Calculated elastic constant C33, mean nearest-neighbour distance, effective hole mass and Debye temperature of crystals that contain aluminium

The following table contains calculated elastic constant C33, mean nearest-neighbour distance, effective hole mass and Debye temperature for 8 crystals that contain aluminium. All calculations used PBEsol and were run in the unnamed plane-wave code.

```
crystal,structure,C33 (GPa),mean nearest-neighbour distance (Å),hole mass (mₑ),elastic Debye temperature (K)
Al2In3P5,R3m,141,2.44,0.236,354
Y3ScAl4In4N12,P3m1,391,2.20,0.709,577
Al2InAs2P,P3m1,135,2.44,0.214,345
Sc2AlGaO6,P-6m2,294,1.94,1.119,700
GaAlAs2,P3m1,151,2.45,0.161,349
AlGa2InO6,P-3m1,310,1.96,1.645,544
GaAlSb2,I-42d,81,2.65,0.105,268
NaAlS2,I-42d,30,2.39,0.737,280
```

There is a broad tendency for the Debye temperature to increase with the elastic constant C33: entries with a higher elastic constant C33 mostly show a higher Debye temperature. Y3ScAl4In4N12 and Sc2AlGaO6 depart from this trend: Y3ScAl4In4N12 has the higher elastic constant C33 (391 GPa against 294 GPa), yet its Debye temperature is lower (577 K against 700 K). The values of elastic constant C33 span the interval between 30 GPa, for NaAlS2, and 391 GPa, for Y3ScAl4In4N12.